Worked example: defect formation energy, maximum shift of a host atom and maximum gap near the Fermi level of point defects in crystals that contain zinc

Using VASP at the PBE+D3(BJ) level, we computed the defect formation energy, maximum shift of a host atom and maximum gap near the Fermi level of 7 point defects in crystals that contain zinc. The table collects these results.

\begin{tabular}{lrrrrr}
\hline
crystal & crystal structure & defect & defect formation energy (eV) & max. shift of a host atom (Å) & max. gap near the Fermi level (eV) \\
\hline
Mg2ZnO3 & P-3m1 & Mg-on-Zn antisite, cell of 24 atoms & -3.083 & 0.028 & 3.3 \\
ZnSe & zinc blende & Li interstitial, cell of 33 atoms & 0.481 & 0.067 & 1.3 \\
ZnSnSe2 & R3m & Sn interstitial, cell of 29 atoms & 0.498 & 1.575 & 0.5 \\
ZnSnTeSe & R3m & Te-on-Sn antisite, cell of 28 atoms & 1.210 & 0.944 & 0.2 \\
ZnSiN2 & R3m & H interstitial, cell of 29 atoms & 1.431 & 0.240 & 0.9 \\
MgZn2Sn3O6 & Pm & Sn vacancy (site 3 of 3), cell of 23 atoms & 1.938 & 0.894 & 0.6 \\
ZnI2O6 & P3 & I vacancy (site 2 of 2), cell of 26 atoms & 7.191 & 0.775 & 1.6 \\
\hline
\end{tabular}

- Compare the maximum gap near the Fermi level with the maximum shift of a host atom: where the first is larger, the second is usually smaller.
- A counterexample is found in the Sn interstitial in ZnSnSe2 and the Te-on-Sn antisite in ZnSnTeSe: 0.5 eV against 0.2 eV in maximum gap near the Fermi level, so the Sn interstitial in ZnSnSe2 has the larger maximum gap near the Fermi level, but 1.575 Å against 0.944 Å in maximum shift of a host atom, so its maximum shift of a host atom is larger.
- The maximum shift of a host atom is largest for the Sn interstitial in ZnSnSe2, at 1.575 Å, and smallest for the Mg-on-Zn antisite in Mg2ZnO3, at 0.028 Å.
- The 3 crystals that contain tin have a mean maximum shift of a host atom of 1.138 Å, the others one of 0.278 Å.